A comparison of mean nearest-neighbour distance and surface energy in films that contain selenium

Using the chgnet package with CHGNet 0.3.0+D3(BJ), the mean nearest-neighbour distance and surface energy were calculated for 8 films that contain selenium, and the results are collected in the table below.

```
crystal          crystal structure    film  mean nearest-neighbour distance (Å)  surface energy (J/m²)
HfSiSe(100)                 P4/nmm   3.6 Å                                2.515                   1.41
BeSe(110)              zinc blende   9.0 Å                                2.149                   0.72
Ag2Se(100)              P2_12_12_1   9.0 Å                                2.568                   0.63
Zn2SeS(11-20)                  R3m   7.9 Å                                2.325                   0.55
ZnSe(110)              zinc blende  15.9 Å                                2.433                   0.51
BaTiAg2Se4(001)               I222   4.2 Å                                2.556                   0.43
CdSe2O5(001)                  C2/c   7.8 Å                                1.781                   0.31
Ga2Se3(0001)                P6_122  16.0 Å                                2.425                   0.19
```

In this table, there is no clear relation between the mean nearest-neighbour distance and the surface energy. The surface energy ranges from 0.19 J/m² for Ga2Se3(0001) up to 1.41 J/m² for HfSiSe(100).